This table gives calculated ionisation energy and electron affinity for 11 sheets that contain selenium. The method is r2SCAN+D3(BJ), and the program is VASP. The structures used here come from an earlier relaxation with PBE+D3(BJ).

```
crystal	form	ionisation energy (eV)	electron affinity (eV)
Bi2Te2Se	2 layers	5.21	4.506
In2TeSe	2 layers	5.71	4.534
P2Se3	2 layers	5.52	3.651
SnSe2	5 layers	6.14	5.349
SnSeS	3 layers	6.46	5.266
As2Se3	2 layers	5.31	4.385
GaInSe2	4 layers	5.71	4.638
InSe	3 layers	5.75	4.583
GaSe	4 layers	5.49	3.905
GeSeS	3 layers	5.80	5.751
Sb2Te2Se	single layer	5.01	4.126
```

There is a tendency for the electron affinity to be larger in crystals whose ionisation energy is higher. Compare P2Se3 with Bi2Te2Se: a higher ionisation energy for P2Se3 (5.52 eV against 5.21 eV) comes with a smaller electron affinity (3.651 eV against 4.506 eV).

With almost equal ionisation energies (5.75 eV and 5.80 eV), InSe and GeSeS still differ clearly in electron affinity, at 4.583 eV and 5.751 eV. Of all entries, GeSeS shows the largest electron affinity and P2Se3 the smallest electron affinity.